**Calculated band gaps of crystals that contain indium**

Calculations with PBE in GPAW 26.7.0 have given us the band gaps of 7 crystals that contain indium, which are set out in the table below. We took the crystal structures as relaxed earlier with r2SCAN. The mean atomic mass depends only on the formula, so it is not an outcome of the calculations.

| crystal | structure | mean atomic mass (u) | band gap (eV) |
|---|---|---|---|
| InAlN2 | Pna2_1 | 42 | 1.64 |
| Sc2AlIn3N6 | P2/m | 45 | 0.86 |
| Al2InAs3 | P3m1 | 66 | 0.85 |
| Y2Sc2InN5 | Immm | 45 | 0.64 |
| In2AuSb | F-43m | 137 | 0.00 |
| Nb3In | Pm-3n | 98 | 0.00 |
| In6Sb2P3N | P3m1 | 87 | 0.00 |

If we group together the 3 crystals that contain aluminium, their mean band gap comes to 1.12 eV, while the other crystals average 0.16 eV. In most cases, the crystals whose band gap is larger are those whose mean atomic mass is lower. The comparison between Al2InAs3 and Y2Sc2InN5 runs the other way. Although the band gap of Al2InAs3 is larger, at 0.85 eV against 0.64 eV, its mean atomic mass is higher, at 66 u against 45 u.